Here we collect 10 crystals that contain aluminium together with their minimum direct gap, effective electron mass, volume per atom and formation energy. Every value was calculated with PBEsol, using VASP.

\begin{tabular}{lrrrrr}
\hline
crystal & structure & minimum direct gap (eV) & electron mass (mₑ) & volume per atom (Å³) & formation energy (eV/atom) \\
\hline
Al2Ga3Sb3P2 & Cm & 0.35 & 0.09 & 25.05 & -0.2210 \\
AlIn6As2P5 & R3m & 0.34 & 0.04 & 25.42 & -0.2253 \\
Al3B2P5 & R3m & 1.29 & 0.35 & 16.80 & -0.2402 \\
Al6AsP5 & P3m1 & 2.12 & 0.32 & 20.86 & -0.5462 \\
AlCuSe2 & I-42d & 0.95 & 0.11 & 21.34 & -0.6055 \\
YAlB2N4 & P3m1 & 1.38 & 1.59 & 9.51 & -0.7291 \\
Al5In2N7 & I-4m2 & 1.71 & 0.24 & 11.75 & -1.0292 \\
YSc2Al2N5 & R-3m & 1.32 & 0.30 & 10.64 & -1.6330 \\
AlInCdO4 & R3m & 1.09 & 0.21 & 12.28 & -1.9597 \\
ZnAl4CdO8 & Cm & 1.98 & 0.34 & 10.26 & -2.4695 \\
\hline
\end{tabular}

Of all the crystals in the table, YAlB2N4 has the largest effective electron mass, 1.59 mₑ, and AlIn6As2P5 the smallest, 0.04 mₑ. As a rule of thumb, a larger volume per atom goes with a smaller effective electron mass in this table, with some exceptions. One exception: Al3B2P5 has a larger volume per atom than YSc2Al2N5 (16.80 Å³ against 10.64 Å³), while its effective electron mass is larger (0.35 mₑ against 0.30 mₑ). If we take the 3 crystals that contain nitrogen, their effective electron mass averages 0.71 mₑ. For the rest of the table the average is 0.21 mₑ.

Whether all of these crystals can be made is not something these calculations reveal. Some exist only on paper.